## Table of density and volume per atom for crystals of space group R-3m

Here are 10 crystals of space group R-3m with their density and volume per atom. The values come from MACE-MPA-0 calculations run in MACE. Mean atomic mass comes from the formula alone, not from the calculations.

\begin{tabular}{lrrr}
\hline
crystal & mean atomic mass (u) & density (g/cm³) & volume per atom (Å³) \\
\hline
K4ZnAs2 & 53.09 & 2.366 & 37.26 \\
PtTe & 161.34 & 11.120 & 24.09 \\
Mg & 24.30 & 1.770 & 22.81 \\
LiIn & 60.88 & 4.653 & 21.72 \\
HfTa & 179.72 & 14.780 & 20.19 \\
HfNiSi4 & 58.25 & 6.230 & 15.53 \\
Mg2ZnCu3 & 50.77 & 5.625 & 14.99 \\
IrRu & 146.64 & 17.132 & 14.21 \\
AlRuBi2O6 & 64.20 & 8.492 & 12.55 \\
Zr4NbN5 & 52.78 & 7.319 & 11.98 \\
\hline
\end{tabular}

On the whole, mean atomic mass goes up with density: where the density is higher, the mean atomic mass tends to be higher too. This does not hold for Zr4NbN5 and LiIn, though: the density of Zr4NbN5 is higher (7.319 g/cm³ compared with 4.653 g/cm³), yet its mean atomic mass is lower than that of LiIn (52.78 u compared with 60.88 u). LiIn has the heavier atoms, yet it is the less dense of the two. The reason is the room they take up: a volume per atom of 21.72 Å³ against 11.98 Å³ for Zr4NbN5. Density is mean atomic mass over volume per atom, so the extra room more than offsets the extra mass.